The table below lists densities of states near the Fermi level for 11 crystals with the Heusler structure. These are calculated values, obtained with HSE06 using VASP 6.6.1. The atomic positions and cell shapes were taken from a prior r2SCAN relaxation. Keep in mind that the average atomic mass is simply worked out from the formula and involves no calculation of the crystal.

| crystal | mean atomic mass (u) | DOS within 0.2 eV of the Fermi level (states/eV per atom) |
|---|---|---|
| MnAu2Sn | 141.9 | 0.207 |
| NbCo2Pt | 101.5 | 0.368 |
| CuPd2Sn | 98.8 | 0.296 |
| InCuPd2 | 97.8 | 0.317 |
| MnPd2Sn | 96.6 | 0.301 |
| CuPd2Ge | 87.3 | 0.318 |
| AlCuPd2 | 75.8 | 0.328 |
| AlGaRu2 | 74.7 | 0.612 |
| NbAlCo2 | 59.4 | 0.211 |
| AlGaCo2 | 53.6 | 0.242 |
| AlGaNi2 | 53.5 | 0.295 |

Of all the entries, AlGaRu2 comes out with the highest density of states near the Fermi level (0.612 states/eV per atom) and MnAu2Sn with the lowest (0.207 states/eV per atom). The mean atomic mass does not say much about the density of states near the Fermi level here. The two do not follow any clear pattern.